### Titanium vacancies: maximum atomic spin moment, maximum gap near the Fermi level and defect formation energy

Calculations with VASP at the PBE level have now been completed for 19 titanium vacancies, and the table gives their maximum atomic spin moment, maximum gap near the Fermi level and defect formation energy.

| crystal | crystal structure | defect | max. spin moment of an atom (μB) | max. gap near the Fermi level (eV) | defect formation energy (eV) |
|---|---|---|---|---|---|
| NaTiSi2O6 | C2/c | Ti vacancy, cell of 39 atoms | 0.00 | 2.337 | 3.044 |
| HfTiS4 | – | Ti vacancy, sheet, cell of 35 atoms | 0.27 | 0.528 | 7.783 |
| BaTiO3 | Amm2 | Ti vacancy, cell of 29 atoms | 0.40 | 2.490 | 13.802 |
| TiO2 | C222_1 | Ti vacancy, cell of 35 atoms | 0.49 | 1.701 | 5.558 |
| Ba2TiO4 | I4/mmm | Ti vacancy, cell of 34 atoms | 0.49 | 2.643 | 13.332 |
| Mg2TiSiO6 | R3 | Ti vacancy, cell of 39 atoms | 0.50 | 2.406 | 13.912 |
| BaSrTi2O6 | P4/mmm | Ti vacancy, cell of 29 atoms | 0.51 | 1.667 | 14.123 |
| Sr2TiO4 | Fmmm | Ti vacancy, −2% biaxial strain in the (110) plane, cell of 34 atoms | 0.53 | 2.548 | 14.417 |
| BaSr2Ti2SnO9 | P3m1 | Ti vacancy (site 2 of 2), cell of 29 atoms | 0.55 | 2.065 | 14.428 |
| SrTiO3 | Amm2 | Ti vacancy, cell of 29 atoms | 0.55 | 2.095 | 14.699 |
| TiSiO4 | Pnc2 | Ti vacancy, cell of 23 atoms | 0.57 | 1.657 | 14.079 |
| La4Ti5Te3O24 | P1 | Ti vacancy (site 1 of 5), cell of 35 atoms | 0.59 | 1.793 | 11.079 |
| HfTi3O8 | P-4m2 | Ti vacancy (site 2 of 2), cell of 47 atoms | 0.61 | 1.976 | 15.089 |
| ZrHfTi2O8 | I-4m2 | Ti vacancy (site 2 of 2), cell of 35 atoms | 0.61 | 2.123 | 14.338 |
| Sr3Ti2O7 | I4/mmm | Ti vacancy, cell of 23 atoms | 0.62 | 1.533 | 14.565 |
| Li4TiO4 | Cmcm | Ti vacancy, cell of 35 atoms | 0.69 | 3.491 | 15.303 |
| KLaTi2O6 | Amm2 | Ti vacancy (site 2 of 2), cell of 29 atoms | 0.69 | 1.699 | 14.171 |
| HfTiO4 | Pmn2_1 | Ti vacancy, cell of 23 atoms | 0.70 | 2.238 | 15.259 |
| Ba2TiPbO6 | P4mm | Ti vacancy, cell of 39 atoms | 0.76 | 1.405 | 14.381 |

In general, the maximum atomic spin moment is larger where the defect formation energy is higher, with some exceptions. For the Ti vacancy in SrTiO3 and the Ti vacancy in KLaTi2O6, things go the other way: the Ti vacancy in SrTiO3 leads in defect formation energy with 14.699 eV against 14.171 eV, but its maximum atomic spin moment is smaller, at 0.55 μB compared with 0.69 μB. In the comparison of the Ti vacancy in BaSrTi2O6 with the Ti vacancy in La4Ti5Te3O24, we found a further exception. Here the Ti vacancy in BaSrTi2O6 has the higher defect formation energy (14.123 eV versus 11.079 eV for the Ti vacancy in La4Ti5Te3O24), and still its maximum atomic spin moment is smaller (0.51 μB versus 0.59 μB). For the rest of the table the mean maximum atomic spin moment is 0.57 μB, whereas the 3 crystals that contain silicon average 0.36 μB. The defects are neutral, and their energies are for atoms exchanged with the pure elements.